Crystals that contain zirconium and their formation energy, mean nearest-neighbour distance and density

I ran 14 crystals that contain zirconium through VASP at the TPSS level. The table gives their formation energy, mean nearest-neighbour distance and density.

```
crystal                    formation energy (eV/atom)  mean nearest-neighbour distance (Å)  density (g/cm³)
ZrSiC2 (P6_3mc)                                 −0.07                               1.9775            4.454
SrZrO3 (cubic perovskite)                       −3.33                               2.2546            5.217
ZrGeO4 (P-4m2)                                  −2.35                               1.9695            5.860
ZrV2 (cubic Laves)                               0.05                               2.7258            6.620
Zr4CN3 (Pm-3m)                                  −1.69                               2.3101            7.053
ZrAl2PbO6 (R32)                                 −2.68                               1.9760            7.097
Zr2NbN3 (P-3m1)                                 −1.56                               2.2643            7.492
CeZr (R-3m)                                      0.14                               3.2444            7.753
ZrHfSiGe (Pm)                                   −0.87                               2.6132            8.669
ZrTaNb2N4 (P3m1)                                −1.27                               2.2231            9.581
ZrHfMo2N4 (P4/mmm)                              −0.99                               2.2123            9.748
ZrHfCo4 (F-43m)                                 −0.34                               2.5429           10.603
ZrWN2 (P-6)                                     −1.02                               2.1102           10.618
ZrHf2CN (R3m)                                   −1.16                               2.2430           10.729
```

The highest density in the table belongs to ZrHf2CN (10.729 g/cm³). The lowest belongs to ZrSiC2 (4.454 g/cm³). I looked for a relation between density and formation energy. In this table there isn't a clear one.